This page collects calculated band gap, lattice parameter a and formation energy for 10 crystals of space group P4/nbm. The calculations used PBEsol as implemented in the unnamed code. The column for mean atomic mass is taken from the formula of each crystal rather than calculated.

| crystal | band gap (eV) | a (Å) | mean atomic mass (u) | formation energy (eV/atom) |
|---|---|---|---|---|
| LaLuAl2O6 | 3.43 | 5.249 | 46.4 | -3.3298 |
| YNbO4 | 3.63 | 5.318 | 41.0 | -3.2369 |
| ZrSiO4 | 3.44 | 5.070 | 30.6 | -3.1145 |
| BiVO4 | 1.33 | 5.586 | 54.0 | -1.9644 |
| SrCaRu2O6 | 0.00 | 5.424 | 42.6 | -1.8605 |
| SrAlGaS4 | 2.45 | 7.362 | 44.7 | -1.3424 |
| CsErS4 | 0.00 | 5.834 | 71.4 | -1.2615 |
| CsErSe4 | 0.00 | 6.134 | 102.7 | -1.1540 |
| GaInSe2 | 0.00 | 7.781 | 85.6 | -0.3942 |
| NiPdB | 0.00 | 5.178 | 58.6 | -0.1998 |

Averaged over the 5 crystals that contain oxygen, the band gap is 2.37 eV. For the rest it is 0.49 eV. The formation energy mostly runs against the band gap. A crystal whose band gap is larger usually has a lower formation energy. Compare YNbO4 and LaLuAl2O6: the band gap of YNbO4 is larger (3.63 eV against 3.43 eV), while its formation energy of -3.2369 eV/atom is higher than the -3.3298 eV/atom of LaLuAl2O6. PBEsol tends to give band gaps below the measured values.